This table covers 6 crystals of space group P-4m2 that contain carbon. For each crystal it gives the lattice parameter a and formation energy. The values come from calculations with LDA, run in SIESTA 5.4.2.

| crystal | a (Å) | formation energy (eV/atom) |
|---|---|---|
| HfSiC2 | 3.2675 | 0.011 |
| MoSiC2 | 3.1084 | 0.414 |
| Ge3C | 3.5891 | 0.564 |
| SiPbC2 | 3.3591 | 0.789 |
| GePbC2 | 3.4450 | 1.103 |
| SnPbC2 | 3.6395 | 1.205 |

The lattice parameter a ranges from 3.1084 Å for MoSiC2 to 3.6395 Å for SnPbC2. In most cases, the crystal with the higher formation energy also has the larger lattice parameter a. Compare MoSiC2 with HfSiC2. The formation energy is higher for MoSiC2 (0.414 eV/atom against 0.011 eV/atom). The lattice parameter a is smaller for MoSiC2 (3.1084 Å against 3.2675 Å). This runs against the tendency.